# Films with (010) faces, calculated electron affinity, ionisation energy and band gap

Listed are 14 films with (010) faces with their electron affinity, ionisation energy and band gap, all computed at the LDA level in SIESTA 5.4.2.

```
crystal,crystal structure,film,electron affinity (eV),ionisation energy (eV),band gap (eV)
Ca2SnO4(010),Pbam,9.7 Å,2.7,5.4,2.705
SrW2O6(010),C2/m,4.4 Å,3.9,6.5,2.568
HfO2(010),P2_1/c,7.8 Å,1.6,3.8,2.230
MgZn2S3(010),Cc,5.7 Å,3.1,6.0,2.854
ZrSiN2F2(010),–,"7 Å, F at the surface",3.4,6.1,2.685
ZrO2(010),–,"8 Å, Zr at the surface",1.4,3.8,2.418
Zr3Si3N6Cl2F4(010),–,"7 Å, Cl at the surface",3.2,6.0,2.724
Pb2TeSe(010),–,"8 Å, Se at the surface",4.6,5.1,0.466
Zr3Si3Br2N6F4(010),–,"7 Å, Br at the surface",3.1,5.8,2.737
SnSiO4(010),Cmmm,9.7 Å,6.1,7.3,1.180
Zr3Si3H2N6F4(010),–,"7 Å, H at the surface",3.2,5.7,2.452
ZrHfO4(010),Pc,10.1 Å,3.8,7.2,3.426
Zr2SnO6(010),–,"8 Å, Sn at the surface",4.4,6.0,1.594
Zr2TiO6(010),–,"8 Å, Ti at the surface",2.8,5.1,2.368
```

The electron affinity is largest for SnSiO4(010) and smallest for ZrO2(010), at 6.1 eV and 1.4 eV. As a rule, the ionisation energy is higher where the electron affinity is larger. Pb2TeSe(010) is an exception: its electron affinity is larger than that of MgZn2S3(010) (4.6 eV against 3.1 eV), yet its ionisation energy is lower (5.1 eV against 6.0 eV). The electron affinity averages 4.4 eV among the 3 crystals that contain tin and 3.1 eV among the others.